## Crystals that contain oxygen: mean nearest-neighbour distance, Young's modulus, band gap and density

The table lists mean nearest-neighbour distance, Young's modulus, band gap and density for 6 crystals that contain oxygen, calculated with HSE06 in VASP.

```
crystal     structure  mean nearest-neighbour distance (Å)  Young's modulus (GPa)  band gap (eV)  density (g/cm³)
Mg2AlGa3O8       R-3m                               1.9483                  235.3            5.4             4.83
SiO2            I-42d                               1.6091                   68.8            7.6             2.15
TiO2            Fd-3m                               1.8010                   54.0            5.0             1.84
SnO2            I-42d                               1.9335                   22.1            4.1             3.58
Ba2TiSnO6        P4mm                               2.1296                  240.0            4.2             6.63
Ba2ZrTiO6       Fm-3m                               2.1736                  272.3            3.9             6.23
```

Young's modulus and mean nearest-neighbour distance tend to rise together: where Young's modulus is higher, mean nearest-neighbour distance is mostly larger. Against the tendency: Young's modulus 68.8 GPa for SiO2 and 22.1 GPa for SnO2, mean nearest-neighbour distance 1.6091 Å and 1.9335 Å. The mean nearest-neighbour distance of SiO2 is thus smaller despite its higher Young's modulus. Not all of these crystals are known to be makeable. Calculations of this kind cannot show this, and some exist only on paper.